# Status of the volume per atom and formation energy calculations for crystals that contain tantalum

In this round I calculated volume per atom and formation energy for 15 crystals that contain tantalum using VASP 6.6.1 with PBEsol, and I list the values here. The mean atomic mass in the table is not a calculated result. It follows directly from the formula of each crystal.

| crystal | structure | volume per atom (Å³) | mean atomic mass (u) | formation energy (eV/atom) |
|---|---|---|---|---|
| Ta3SnTe6 | P6_3/mcm | 28.3 | 143 | −0.2952 |
| TaReTe2S2 | Imm2 | 22.2 | 114 | −0.5767 |
| TaBe2SbAs4 | Pmm2 | 21.7 | 78 | 0.1228 |
| TaReAs3 | Cm | 17.3 | 118 | −0.2484 |
| TaW3 | R-3m | 16.5 | 183 | 0.4492 |
| Ti2TaSi2 | P4/mbm | 14.9 | 67 | −0.8195 |
| Ti3TaSi4 | Pmmm | 14.5 | 55 | −0.5383 |
| CsLaTaFeO6 | F-43m | 13.0 | 60 | −2.3785 |
| Ta4Co7Ag | C2/m | 12.8 | 104 | −0.0738 |
| Ta4SiC3 | P6_3/mmc | 12.2 | 98 | −0.6314 |
| Ti2TaVO8 | Cm | 12.2 | 38 | −2.9081 |
| TaWO4 | I4_1md | 11.4 | 71 | −2.3382 |
| Ta3NbN4 | C2/c | 10.5 | 86 | −1.2983 |
| TaV3O8 | Cmmm | 10.2 | 38 | −2.5940 |
| TaV2N3 | I4/mmm | 9.3 | 54 | −1.1550 |

The volume per atom ranges from 9.3 Å³ for TaV2N3 to 28.3 Å³ for Ta3SnTe6. Broadly, a crystal with a higher formation energy also has a larger volume per atom in these results. I note an exception in TaV2N3 compared with Ti2TaVO8: its formation energy is higher (−1.1550 eV/atom versus −2.9081 eV/atom), while its volume per atom is smaller (9.3 Å³ versus 12.2 Å³). The 3 crystals that contain vanadium have a mean volume per atom of 10.6 Å³, while the others average 16.3 Å³.